**Worked example with crystals that contain gallium: net spin moment per atom outside the frozen 4f shells and formation energy**

In this example, VASP and PBE were used to calculate the net spin moment per atom outside the frozen 4f shells and formation energy for 7 crystals that contain gallium, and the results are collected in the table below.

| crystal | net moment per atom, without frozen 4f (μB) | formation energy (eV/atom) |
|---|---|---|
| Ho2Ga3Fe14C2 (C2/m) | 1.220 | -0.152 |
| SmGa2Ni9 (R-3m) | 0.134 | -0.213 |
| Sm6GaCo2 (Immm) | 0.000 | -0.222 |
| La2Tm3Ga2Co3 (I2_13) | 0.000 | -0.330 |
| Ho3GaCo3 (Cmcm) | 0.002 | -0.369 |
| ErGa2Ni3 (P-62m) | 0.000 | -0.561 |
| DyGa3Ni (Cmcm) | 0.000 | -0.573 |

Among these crystals, Ho2Ga3Fe14C2 has the highest formation energy (-0.152 eV/atom). The lowest value, -0.573 eV/atom, is found for DyGa3Ni. As a general pattern, the formation energy tends to be higher where the net spin moment per atom outside the frozen 4f shells is larger. Some crystals may not follow it. Looking closely, Ho3GaCo3 and Sm6GaCo2 do not fit the pattern. The net spin moment per atom outside the frozen 4f shells is 0.002 μB for Ho3GaCo3 and 0.000 μB for Sm6GaCo2, while the formation energy is -0.369 eV/atom for Ho3GaCo3 and -0.222 eV/atom for Sm6GaCo2, so the formation energy of Ho3GaCo3 is lower. If we average separately, the 3 crystals that contain nickel reach a mean formation energy of -0.449 eV/atom, and the rest reach -0.268 eV/atom.